### Worked example: gap between filled and empty levels, defect formation energy and maximum atomic spin moment for point defects in crystals that contain sulfur

The table lists 12 point defects in crystals that contain sulfur together with their gap between filled and empty levels, defect formation energy and maximum atomic spin moment. All values were calculated with r2SCAN in VASP.

| crystal | crystal structure | defect | gap between filled and empty levels (eV) | defect formation energy (eV) | max. spin moment of an atom (μB) |
|---|---|---|---|---|---|
| BaTiAg2S4 | I222 | Ti-on-Ag antisite, cell of 32 atoms | 0.27 | -0.7 | 1.30 |
| CrCuS2 | R3m | S interstitial, cell of 29 atoms | 0.54 | 1.9 | 3.05 |
| NaYbS2 | R-3m | H interstitial, cell of 29 atoms | 0.93 | 2.2 | 0.21 |
| ZrSnS4 | Imma | S vacancy (next to 1 Sn and 2 Zr), cell of 23 atoms | 0.15 | 2.3 | 0.00 |
| HfTiS4 | Pc | S vacancy (site 1 of 4), cell of 23 atoms | 0.02 | 2.4 | 0.64 |
| Na6AsPS8 | P-4 | As-on-S antisite (next to 1 P), cell of 32 atoms | 0.52 | 2.5 | 0.35 |
| NaCrS2 | R-3m | Na vacancy, cell of 27 atoms | 0.00 | 2.9 | 3.06 |
| Pb4Se3S | P4/mmm | Se-on-Pb antisite (next to 4 S and 2 Se), cell of 32 atoms | 0.00 | 3.2 | 0.69 |
| Zn2Pb6Se5S3 | Pm | Pb-on-S antisite (next to 3 Pb), cell of 32 atoms | 0.00 | 3.2 | 0.36 |
| NbIr2BiS8 | – | Ir vacancy (site 2 of 2), sheet, cell of 35 atoms | 0.18 | 4.1 | 0.27 |
| Mg2Zn3S5 | R3m | Zn vacancy (site 2 of 3), cell of 29 atoms | 0.00 | 4.8 | 0.33 |
| Na2SO4 | Fddd | Na vacancy, cell of 41 atoms | 0.00 | 5.2 | 0.09 |

- Compare any two crystals in the table. In most cases, the one with the higher defect formation energy has the smaller gap between filled and empty levels.
- An exception to the trend: the Ir vacancy in NbIr2BiS8 has a higher defect formation energy than the Na vacancy in NaCrS2 (4.1 eV against 2.9 eV), but a larger gap between filled and empty levels (0.18 eV against 0.00 eV).
- Next, compare the H interstitial in NaYbS2 with the Ti-on-Ag antisite in BaTiAg2S4. This comparison also goes against the tendency. The defect formation energy is 2.2 eV for the H interstitial in NaYbS2 and -0.7 eV for the Ti-on-Ag antisite in BaTiAg2S4, so the defect formation energy of the H interstitial in NaYbS2 is higher. The gap between filled and empty levels is 0.93 eV for the H interstitial in NaYbS2 and 0.27 eV for the Ti-on-Ag antisite in BaTiAg2S4. Thus the gap between filled and empty levels of the H interstitial in NaYbS2 is larger than that of the Ti-on-Ag antisite in BaTiAg2S4.
- The highest defect formation energy in the table belongs to the Na vacancy in Na2SO4, at 5.2 eV. The lowest belongs to the Ti-on-Ag antisite in BaTiAg2S4, at -0.7 eV.

Every defect in this exercise is neutral. The defect energies are taken relative to the pure elements.